Here we compare 18 crystals of space group P4/mmm. For each, the table gives the c-axis product of resistivity and mean free path and mean nearest-neighbour distance. These were calculated with r2SCAN, using the unnamed plane-wave code.

```
crystal   c-axis product of resistivity and mean free path (×10⁻¹⁶ Ω m²)  mean nearest-neighbour distance (Å)
TaAlRu2                                                           46.044                                 2.66
Ti3Zn2W                                                           36.930                                 2.72
Ti3Ni2Mo                                                          13.394                                 2.62
Lu2Y2O                                                            13.129                                 2.60
TaNbAg2                                                           13.042                                 2.79
Zn2CdCu                                                           12.540                                 2.62
Al3Ni2Pt                                                          10.058                                 2.51
LiMg                                                               9.624                                 2.97
TiAlRu2                                                            9.566                                 2.62
TiTaC2                                                             9.264                                 2.20
NbMo                                                               9.230                                 2.78
CuAu                                                               8.966                                 2.69
Al2Cu                                                              8.138                                 2.49
TaMo5                                                              8.113                                 2.74
Co2RuMo                                                            7.402                                 2.57
TiAlMo2                                                            6.416                                 2.62
NbPtMo2                                                            5.613                                 2.75
TaNbN2                                                             5.164                                 2.20
```

- The c-axis product of resistivity and mean free path is largest for TaAlRu2 (46.044 ×10⁻¹⁶ Ω m²). It is smallest for TaNbN2 (5.164 ×10⁻¹⁶ Ω m²).
- For these crystals, the mean nearest-neighbour distance and the c-axis product of resistivity and mean free path appear unrelated.
- Consider the 3 crystals that contain ruthenium. Their c-axis product of resistivity and mean free path averages 21.004 ×10⁻¹⁶ Ω m². For all other crystals, the average is 11.308 ×10⁻¹⁶ Ω m².
- For Ti3Zn2W and CuAu, the mean nearest-neighbour distance nearly matches, at 2.72 Å and 2.69 Å. The c-axis product of resistivity and mean free path clearly does not, at 36.930 ×10⁻¹⁶ Ω m² and 8.966 ×10⁻¹⁶ Ω m².